**Maximum shift of a host atom and defect formation energy of carbon interstitials in crystals that contain nitrogen**

Using MACE, the maximum shift of a host atom and defect formation energy were calculated at the MACE-MPA-0 level for 20 carbon interstitials in crystals that contain nitrogen, and the values are summarised in the following table.

```
crystal   crystal structure                            defect  max. shift of a host atom (Å)  defect formation energy (eV)
ZrHf4N5                R-3m  C interstitial, cell of 31 atoms                           1.21                         3.946
ZrN               rock salt  C interstitial, cell of 33 atoms                           1.21                         3.990
Hf3CN2               P2_1/m  C interstitial, cell of 25 atoms                           1.16                         4.170
Hf4TiCN4                R3m  C interstitial, cell of 31 atoms                           1.14                         3.946
Ti4CN3               P4/mmm  C interstitial, cell of 33 atoms                           1.08                         4.958
Ti5NbN6                C2/m  C interstitial, cell of 37 atoms                           0.92                         4.524
Zr4HfCN4                 Cm  C interstitial, cell of 31 atoms                           0.88                         4.016
TaVN2                 P-6m2  C interstitial, cell of 37 atoms                           0.82                         2.928
Zr2TiN3                P2/m  C interstitial, cell of 25 atoms                           0.81                         2.771
InN                wurtzite  C interstitial, cell of 37 atoms                           0.79                         2.578
Ti3CN2                P-3m1  C interstitial, cell of 25 atoms                           0.62                         5.509
ScN               rock salt  C interstitial, cell of 33 atoms                           0.55                         4.915
TiNbCN                  R3m  C interstitial, cell of 29 atoms                           0.42                         4.517
Zr3HfCN3                R3m  C interstitial, cell of 33 atoms                           0.35                         4.194
ZrNbCN               P4/mmm  C interstitial, cell of 33 atoms                           0.33                         4.277
TaMoN2                P-3m1  C interstitial, cell of 37 atoms                           0.31                         4.621
Hf2NbCN2               P3m1  C interstitial, cell of 25 atoms                           0.17                         4.126
Ti2AlN             P6_3/mmc  C interstitial, cell of 33 atoms                           0.14                         0.815
Mo2N               P6_3/mmc  C interstitial, cell of 25 atoms                           0.07                        -0.032
Fe3N                 P6_322  C interstitial, cell of 25 atoms                           0.07                         0.134
```

The defect formation energy gives no useful indication of the maximum shift of a host atom for the crystals listed here. Separating the table into the 9 crystals that contain carbon and the others gives mean defect formation energies of 4.413 eV and 2.835 eV respectively. In each case the defect carries no charge, and the energy is referenced to exchange of atoms with the pure elements.